## Values of surface energy, ionisation energy and minimum direct gap in films with (110) faces that contain carbon

The table lists the surface energy, ionisation energy and minimum direct gap of 8 films with (110) faces that contain carbon, calculated with r2SCAN in VASP 6.6.1.

```
crystal       crystal structure    film  surface energy (J/m²)  ionisation energy (eV)  minimum direct gap (eV)
Mg2C(110)          antifluorite   7.7 Å                    1.5                    4.01                      0.5
SrC2(110)                I4/mmm  14.6 Å                    0.4                    4.84                      2.3
TaC(110)            zinc blende   6.8 Å                    2.3                    4.33                      0.3
CaC2(110)                I4/mmm   8.1 Å                    0.5                    5.15                      2.4
HfSi2C3(110)             Cmc2_1   9.9 Å                    2.3                    3.73                      1.0
Ge3C2(110)                 Imm2   8.1 Å                    1.8                    4.79                      0.4
Si2GeC(110)               I-42d   3.5 Å                    1.0                    5.14                      1.3
Al4CO4(110)              Cmc2_1   9.6 Å                    2.6                    4.13                      0.3
```

A higher surface energy mostly goes with a lower ionisation energy. TaC(110) has a higher surface energy than Mg2C(110), 2.3 J/m² against 1.5 J/m², but a higher ionisation energy, 4.33 eV against 4.01 eV. This runs against the trend. CaC2(110) has the highest ionisation energy in the table (5.15 eV), and HfSi2C3(110) has the lowest ionisation energy (3.73 eV).